What follows are the calculated distance to the site's neighbours, change in volume per atom, maximum gap near the Fermi level and substitution energy of 9 point defects in crystals that contain arsenic. The method was PBEsol, and the program was the unnamed code.

| crystal | crystal structure | defect | mean distance to neighbours (Å) | change in volume (%) | max. gap near the Fermi level (eV) | substitution energy (eV) |
|---|---|---|---|---|---|---|
| Ga3In4AsP6 | Cm | C-doped, cell of 28 atoms | 2.123 | −3.50 | 0.614 | 3.106 |
| MgGeAs2 | I-42d | Ni-doped, cell of 32 atoms | 2.259 | −1.50 | 0.321 | 1.451 |
| Cu6Hg3As4S12 | R3 | O-doped, cell of 25 atoms | 2.348 | −0.69 | 0.281 | −0.606 |
| AlGa4InAs2P4 | Cm | Si-doped, cell of 36 atoms | 2.392 | 0.49 | 1.143 | 1.741 |
| AlGa3As2P2 | Cm | Ge-doped, cell of 32 atoms | 2.453 | 0.68 | 1.047 | 1.509 |
| Ga3AlAs4 | P-4m2 | Ge-doped, +1% biaxial strain in the (001) plane, cell of 32 atoms | 2.509 | 0.40 | 0.329 | 1.182 |
| GaAs | zinc blende | In-doped, cell of 54 atoms | 2.581 | 0.86 | 0.358 | 0.405 |
| AlAs | zinc blende | Bi-doped, cell of 54 atoms | 2.641 | 1.26 | 1.190 | 1.539 |
| Mg2Si2AsP3 | C2 | Bi-doped, cell of 64 atoms | 2.704 | 0.93 | 0.971 | 1.291 |

Crystals with a larger maximum gap near the Fermi level tend to have a higher substitution energy as well. Compare Ge-doped AlGa3As2P2 with C-doped Ga3In4AsP6. The maximum gap near the Fermi level is 1.047 eV for Ge-doped AlGa3As2P2 and 0.614 eV for C-doped Ga3In4AsP6. The substitution energy is 1.509 eV for Ge-doped AlGa3As2P2 and 3.106 eV for C-doped Ga3In4AsP6. So Ge-doped AlGa3As2P2 has the larger maximum gap near the Fermi level but the lower substitution energy. The mean substitution energy comes to 1.912 eV for the 4 crystals that contain phosphorus. It comes to 0.794 eV for all the others. C-doped Ga3In4AsP6 has the highest substitution energy in the table. The lowest belongs to O-doped Cu6Hg3As4S12.

These are neutral defects. The energies take the pure elements as the source and sink of atoms.